Computed change in volume per atom and distance to the site's neighbours for selected carbon-doped crystals that contain nitrogen

For this exercise, the change in volume per atom and distance to the site's neighbours of 9 carbon-doped crystals that contain nitrogen were calculated with r2SCAN, using the unnamed code, and collected in the table below.

| crystal | crystal structure | defect | change in volume (%) | mean distance to neighbours (Å) |
|---|---|---|---|---|
| Zr3InN2 | P6_3/mmc | C-doped, cell of 36 atoms | 0.6 | 2.292 |
| HfN | rock salt | C-doped, cell of 32 atoms | 0.5 | 2.243 |
| Sc2AlN3 | P4/mmm | C-doped, cell of 48 atoms | 0.6 | 2.186 |
| Ti2BrN | P-6m2 | C-doped, −1% biaxial strain in the (0001) plane, cell of 36 atoms | 0.2 | 2.178 |
| HfTi7N4 | Amm2 | C-doped, cell of 24 atoms | 0.8 | 2.109 |
| Zn3N2 | Ia-3 | C-doped, cell of 40 atoms | 0.3 | 2.076 |
| AlGa4P2N3 | R3m | C-doped, cell of 30 atoms | -0.4 | 2.003 |
| Al2In2PN3 | Cm | C-doped, cell of 32 atoms | 0.5 | 1.955 |
| GaN | I-4m2 | C-doped, −2.4% biaxial strain in the (001) plane, cell of 32 atoms | 0.7 | 1.945 |

Knowing the distance to the site's neighbours of a crystal in this set did not tell us much about its change in volume per atom. Reading down the column, we found the largest distance to the site's neighbours for C-doped Zr3InN2 (2.292 Å) and the smallest distance to the site's neighbours for C-doped GaN (1.945 Å).